# Mean nearest-neighbour distance and Poisson's ratio of crystals that contain magnesium

The following table contains calculated mean nearest-neighbour distance and Poisson's ratio for 16 crystals that contain magnesium. The calculations used PBEsol+D3 as implemented in SIESTA 5.4.2.

```
crystal,structure,mean nearest-neighbour distance (Å),Poisson's ratio
Mg3Te2S,I-4m2,2.62,0.38
Mg4SeO3,Pm-3m,2.32,0.20
MgO,zinc blende,1.99,0.35
Mg2TeSe,Pmn2_1,2.62,0.37
MgCdTe2,R3m,2.78,0.37
MgBr2,CdI2 type,2.67,0.25
MgCd3Se2S2,P3m1,2.51,0.41
MgCdGe2P4,I-4,2.38,0.31
MgI2,CdI2 type,2.92,0.25
MgZnSe2,P3m1,2.48,0.39
MgHgTeSe,Pmm2,2.65,0.39
MgCl2,CdI2 type,2.51,0.26
MgBe2As2,P-3m1,2.36,0.25
MgGaInSe4,R3m,2.53,0.40
Mg4TeSe3,P-43m,2.60,0.37
MgCdSe2,R3m,2.58,0.38
```

No clear relation between the Poisson's ratio and the mean nearest-neighbour distance is apparent in the table.